Calculated volume per atom, lattice parameter b and density of crystals of space group Immm that contain copper

The table below gives calculated volume per atom, lattice parameter b and density for 6 crystals of space group Immm that contain copper, obtained with PET-MAD-S 1.6 as implemented in UPET 0.3.1. Mean atomic masses are included for reference and are derived from the formulae, not from the calculations.

```
crystal     volume per atom (Å³)  b (Å)  mean atomic mass (u)  density (g/cm³)
CuBiO2                    16.292  5.911                 76.13             7.76
CuAgAu2Sn2                19.291  4.276                133.80            11.52
Al2CuAg2                  15.448  3.936                 66.65             7.16
Sr2CuO3                   14.460  3.919                 47.80             5.49
Al4Cu                     14.847  3.828                 34.29             3.84
Al2Cu                     14.157  3.707                 39.17             4.59
```

The values of lattice parameter b span from 3.707 Å (Al2Cu) up to 5.911 Å (CuBiO2). Sorting the table by mean atomic mass shows that the lattice parameter b is mostly larger where the mean atomic mass is higher, though not in every case. One counter-example is CuAgAu2Sn2, whose mean atomic mass of 133.80 u is higher than the 76.13 u of CuBiO2. Even so, its lattice parameter b is smaller, at 4.276 Å compared with 5.911 Å.